### Table of mean nearest-neighbour distance, net spin moment per atom and density for crystals of two elements

PBE calculations in VASP supplied the mean nearest-neighbour distance, net spin moment per atom and density of the 12 crystals of two elements in the following table.

```
crystal     structure  mean nearest-neighbour distance (Å)  net moment per atom (μB)  density (g/cm³)
ZrFe2     cubic Laves                                 2.63                     1.020            7.772
Cr3Fe           Fm-3m                                 2.46                     0.483            7.692
Co2Pd           P-3m1                                 2.49                     1.258            9.868
MnS              R-3m                                 2.57                     0.000            4.278
NiO             I-4m2                                 1.94                     0.000            5.624
Zn13Fe           C2/m                                 2.58                     0.048            7.345
NdO         rock salt                                 2.52                     1.824            8.340
CoAg3      Cu3Au type                                 2.86                     0.431            9.632
AlNi5            C2/m                                 2.50                     0.135            7.939
FePd3      Cu3Au type                                 2.75                     1.080           10.596
Cu2Ru    antifluorite                                 2.49                     0.601            7.985
FeS             I-4m2                                 2.22                     0.000            4.351
```

Sorting the table by density shows the net spin moment per atom increasing for the most part. An exception is CoAg3: its density is higher than that of ZrFe2 (9.632 g/cm³ against 7.772 g/cm³), yet its net spin moment per atom is smaller (0.431 μB against 1.020 μB).